### Single layers and their calculated effective electron mass, band gap, energy above the bulk and ionisation energy

Calculated values of the effective electron mass, band gap, energy above the bulk and ionisation energy for 12 single layers are summarized below. The calculations used r2SCAN+D3(BJ) as implemented in the unnamed code.

| crystal | electron mass (mₑ) | band gap (eV) | energy above the bulk (J/m²) | ionisation energy (eV) |
|---|---|---|---|---|
| AlCl3 | 1.33 | 6.313 | 0.188 | 8.29 |
| PbF4 | 0.98 | 3.503 | 0.367 | 11.07 |
| CaCl2O4 | 0.87 | 3.496 | 0.317 | 5.08 |
| GaS | 0.51 | 2.819 | 0.266 | 6.47 |
| GaTeCl | 0.31 | 2.725 | 0.243 | 6.84 |
| Ga2SnI6 | 0.62 | 2.613 | 0.168 | 6.17 |
| Al2Se5 | 0.32 | 1.819 | 0.279 | 5.70 |
| SiS2 | 0.27 | 1.788 | 0.324 | 6.75 |
| Nb2SeS3Br4 | 0.88 | 1.691 | 0.258 | 5.85 |
| GeBiTe3 | 0.13 | 1.364 | 0.276 | 5.45 |
| As2Te2S | 0.10 | 1.126 | 0.354 | 5.01 |
| Sb2Te3 | 0.11 | 0.946 | 0.332 | 5.08 |

Among these crystals, AlCl3 has the largest effective electron mass, 1.33 mₑ, and As2Te2S the smallest, 0.10 mₑ. Crystals with a larger band gap tend to have a larger effective electron mass as well, although the trend is not strict. GaTeCl runs against this trend. Its band gap is larger than that of Nb2SeS3Br4 (2.725 eV against 1.691 eV), yet its effective electron mass is smaller (0.31 mₑ against 0.88 mₑ).